### Computed elastic constant C44 and minimum optical phonon frequency of selected crystals that contain aluminium

Below are the elastic constant C44 and minimum optical phonon frequency of 8 crystals that contain aluminium. All values were calculated with PET-OMat-S in UPET.

```
crystal       structure  C44 (GPa)  min. optical phonon at Γ (cm⁻¹)
YSc2AlN4         I4/mmm      139.7                             -231
Al2Ga3Bi2Sb3        R3m       22.7                               29
V3Al3As8             R3       14.0                               50
AlB2Sb2As          P3m1       53.5                               75
AlBiO3              R3c       57.4                               80
AlCo2Cu            P3m1       58.2                               90
TiAl5Ir          P4/mmm       67.3                              140
TiNbAlMo          F-43m       57.1                              161
```

The highest minimum optical phonon frequency belongs to TiNbAlMo, at 161 cm⁻¹, while YSc2AlN4 has the lowest, at -231 cm⁻¹. In this table, the elastic constant C44 and the minimum optical phonon frequency show no clear relation. The table reports imaginary phonon frequencies with a minus sign. A structure with such a frequency is not stable in this form.